Calculated mean nearest-neighbour distance and surface energy of films that contain phosphorus

For 9 films that contain phosphorus, the table shows mean nearest-neighbour distance and surface energy. These are results of PET-OMAD-S calculations run in UPET.

| crystal | crystal structure | film | mean nearest-neighbour distance (Å) | surface energy (J/m²) |
|---|---|---|---|---|
| In3As2P(11-20) | P3m1 | 8.5 Å | 2.576 | 0.561 |
| LaIrP(110) | I4_1md | 7.3 Å | 2.525 | 1.141 |
| Al3Sb2P(100) | I-4m2 | 6.4 Å | 2.505 | 0.702 |
| ZrMoP2(11-20) | P-6m2 | 9.9 Å | 2.449 | 2.186 |
| Ga4SbAs2P(010) | Cm | 6.2 Å | 2.417 | 0.646 |
| Al6SbAs3P2(010) | Cm | 6.0 Å | 2.402 | 0.915 |
| AlGa2In2P5(010) | Cm | 5.9 Å | 2.372 | 0.845 |
| Ga5As3P2(11-20) | R3m | 4.0 Å | 2.350 | 0.609 |
| ReP3(001) | Pnma | 7.8 Å | 2.271 | 2.104 |

The mean nearest-neighbour distance and the surface energy appear unrelated across this table. The smallest mean nearest-neighbour distance is that of ReP3(001), 2.271 Å. The largest is that of In3As2P(11-20), 2.576 Å.